This table collects the defect formation energy, maximum gap near the Fermi level and maximum atomic spin moment of 8 point defects in crystals that contain bismuth. Each value was calculated in the unnamed plane-wave code with PBE.

```
crystal	crystal structure	defect	defect formation energy (eV)	max. gap near the Fermi level (eV)	max. spin moment of an atom (μB)
Ba2BiSbCl2O4	Amm2	Cl vacancy (21-fold site), cell of 29 atoms	4.1	2.346	0.016
BiVO4	Pbcn	O vacancy (2-fold site), cell of 47 atoms	4.2	2.019	0.638
Ti4Bi2O11	C2/m	Bi vacancy, cell of 33 atoms	6.1	1.617	0.502
NaTi2BiO6	R3	Ti vacancy (6-fold site), cell of 29 atoms	12.6	1.160	0.764
ZrCoBi	half-Heusler	Bi-on-Zr antisite, cell of 48 atoms	3.0	0.633	0.223
BiFeO3	R3c	Bi-on-Fe antisite, cell of 30 atoms	2.1	0.435	3.535
AlFe2BiO6	R3	Li interstitial, cell of 41 atoms	-1.6	0.300	3.466
FeBiSO2	P4mm	Fe-on-Bi antisite, cell of 30 atoms	1.4	0.254	3.572
```

The largest maximum gap near the Fermi level in the table belongs to the Cl vacancy in Ba2BiSbCl2O4 (2.346 eV), the smallest to the Fe-on-Bi antisite in FeBiSO2 (0.254 eV). For most pairs of crystals, the one with the larger maximum gap near the Fermi level has the smaller maximum atomic spin moment. One counterexample is the O vacancy in BiVO4, whose maximum gap near the Fermi level of 2.019 eV is larger than that of the Bi-on-Zr antisite in ZrCoBi (0.633 eV). Its maximum atomic spin moment of 0.638 μB is nevertheless larger than the 0.223 μB found for the Bi-on-Zr antisite in ZrCoBi. Averaged over the 3 crystals that contain iron, the maximum gap near the Fermi level is 0.330 eV. For the remaining crystals the mean is 1.555 eV.